**Calculated density of states near the Fermi level and maximum atomic spin moment for a set of point defects in crystals that contain chromium**

For 6 point defects in crystals that contain chromium, the density of states near the Fermi level and maximum atomic spin moment given below were computed with VASP at the r2SCAN level.

| crystal | crystal structure | defect | DOS within 0.4 eV of the Fermi level (states/eV per atom) | max. spin moment of an atom (μB) |
|---|---|---|---|---|
| CrO2 | P4_2/mnm | H interstitial, cell of 25 atoms | 0.245 | 2.4 |
| CrRh3 | Cu3Au type | far pair of Pt dopants, cell of 16 atoms | 1.035 | 2.9 |
| Cr2Se3 | R-3 | 25% Co | 0.425 | 3.1 |
| CrCuSe2 | R3m | 14.3% Co | 0.195 | 3.2 |
| LaCrGe3 | P6_3/mmc | 16.7% Mn | 0.348 | 3.4 |
| Cr3Se4 | P-1 | Ti-doped, cell of 28 atoms | 0.372 | 3.6 |

No consistent trend connects the density of states near the Fermi level with the maximum atomic spin moment in the present data. Of all entries, CrRh3 (far pair of Pt dopants) shows the highest density of states near the Fermi level, 1.035 states/eV per atom, whereas the density of states near the Fermi level of CrCuSe2 with 14.3% Co, 0.195 states/eV per atom, is the lowest.